We calculate the electron affinity, mean nearest-neighbour distance, ionisation energy and band gap of 7 films that contain indium with AM05, using SIESTA, and collect the values in the table below.

```
crystal,crystal structure,film,electron affinity (eV),mean nearest-neighbour distance (Å),ionisation energy (eV),band gap (eV)
KInTe2(101),I4/mcm,5.7 Å,2.385,3.002,4.30,1.9
GaIn2Sb3(11-20),P3m1,4.5 Å,3.540,2.723,4.69,1.2
YInP2(110),–,"8 Å, Y at the surface",3.749,2.617,4.26,0.5
GaIn4As4P(100),I-4m2,4.2 Å,3.630,2.536,4.99,1.4
InN(110),zinc blende,16.1 Å,4.782,2.153,5.12,0.3
In2O3(0001),P3_121,9.8 Å,6.228,2.118,6.72,0.5
Ga3InO6(100),–,"12 Å, In at the surface",4.805,1.898,6.85,2.0
```

The table shows a tendency for the mean nearest-neighbour distance to decrease as the ionisation energy increases. KInTe2(101) departs from this tendency: its ionisation energy is higher than that of YInP2(110) (4.30 eV against 4.26 eV), yet its mean nearest-neighbour distance is larger (3.002 Å against 2.617 Å). Of all entries, Ga3InO6(100) reaches the highest ionisation energy (6.85 eV), while YInP2(110) shows the lowest (4.26 eV).